Maximum gap near the Fermi level, change in volume per atom and distance to the site's neighbours computed for a set of point defects in crystals that contain lutetium

The table lists the maximum gap near the Fermi level, change in volume per atom and distance to the site's neighbours of 14 point defects in crystals that contain lutetium, calculated with r2SCAN in VASP 6.6.1.

```
crystal    crystal structure                      defect  max. gap near the Fermi level (eV)  change in volume (%)  mean distance to neighbours (Å)
RbLuO2                  R-3m                      25% Hf                                 3.9                  -2.0                           2.1446
Lu3GaO6                  R-3  Pb-doped, cell of 40 atoms                                 1.9                   3.8                           2.2745
LuYTa2O8                  P2  Hf-doped, cell of 24 atoms                                 4.3                   0.0                           2.0959
LuScB2S6                 R-3  Pb-doped, cell of 40 atoms                                 1.8                   1.4                           2.8191
LuScTa2O8                 P2  Mo-doped, cell of 24 atoms                                 2.2                  -0.5                           1.9910
LuAl3O6                   R3  Hg-doped, cell of 40 atoms                                 4.1                   0.5                           2.3058
LuTlSe2                 R-3m                     12.5% P                                 1.1                  -2.3                           2.7698
Lu4S5O                    C2                      20% As                                 1.0                   2.7                           2.8664
LuYN2                  P-3m1                     16.7% S                                 0.6                   6.6                           2.7474
LuAlO3                   R3c                    12.5% Cd                                 4.8                   6.3                           2.1681
NaLuS2                  R-3m   N-doped, cell of 28 atoms                                 2.8                  -2.1                           2.6868
LuAl2BiO6                 R3  Sn-doped, cell of 40 atoms                                 1.4                  -0.3                           2.2806
LuVO4                 I4_1/a  Sc-doped, cell of 24 atoms                                 2.8                  -2.0                           2.2627
Lu6WO12                  R-3                     8.33% S                                 2.8                   7.8                           2.6103
```

Of all entries, the maximum gap near the Fermi level of LuAlO3 with 12.5% Cd was largest (4.8 eV), and that of LuYN2 with 16.7% S was smallest (0.6 eV). As a tendency, the distance to the site's neighbours was smaller for crystals with a larger maximum gap near the Fermi level. Against this tendency, the distance to the site's neighbours of Hg-doped LuAl3O6 (2.3058 Å) was larger than that of Mo-doped LuScTa2O8 (1.9910 Å), even though its maximum gap near the Fermi level was larger (4.1 eV against 2.2 eV). The 10 crystals that contain oxygen had a mean maximum gap near the Fermi level of 2.9 eV, the others one of 1.6 eV.